Density of states near the Fermi level and surface energy of films with (001) faces

The table lists the density of states near the Fermi level and surface energy of 16 films with (001) faces. The values were calculated with PBEsol in Quantum ESPRESSO.

```
crystal           crystal structure    film  DOS within 0.2 eV of the Fermi level (states/eV per atom)  surface energy (J/m²)
ScBi(001)                 rock salt  12.0 Å                                                        0.2                    0.6
AgF(001)                  rock salt   7.3 Å                                                        0.3                    0.3
Ag(001)                         fcc   8.2 Å                                                        0.3                    1.1
Ta2NbC3(001)                 I4/mmm  13.3 Å                                                        0.3                    1.7
AgAu4(001)                     C2/m  18.4 Å                                                        0.3                    1.2
MgAg2(001)                     Cmcm  11.9 Å                                                        0.3                    0.9
Ta4GaSe8(001)                 F-43m  10.3 Å                                                        0.4                    0.4
VCr2As2I2(001)                 C2/m   6.1 Å                                                        0.4                    0.1
Cu2AuSn(001)                   Cmcm   4.4 Å                                                        0.5                    1.0
TiPdSi2(001)                 P2_1/m  13.7 Å                                                        0.6                    2.1
InP(001)                  rock salt  16.4 Å                                                        0.6                    0.5
ZrNi4As2(001)              P4_2/mnm   9.3 Å                                                        0.8                    1.9
Ti2Ta2Nb2C3(001)               C2/m   7.2 Å                                                        0.8                    2.7
ZrNi(001)                      Cmcm  10.1 Å                                                        0.8                    2.1
Hf2Au(001)                   I4/mmm  11.6 Å                                                        1.4                    2.9
Ta(001)                       Pm-3n   8.5 Å                                                        1.5                    3.0
```

The surface energy of Ta(001) is 3.0 J/m². This is the highest value in the table. The surface energy of VCr2As2I2(001) is the lowest, at 0.1 J/m². Crystals with a higher surface energy mostly have a higher density of states near the Fermi level as well. Ta2NbC3(001) and InP(001) are an exception. Ta2NbC3(001) has the higher surface energy (1.7 J/m² against 0.5 J/m²). Yet its density of states near the Fermi level is lower, at 0.3 states/eV per atom against 0.6 states/eV per atom.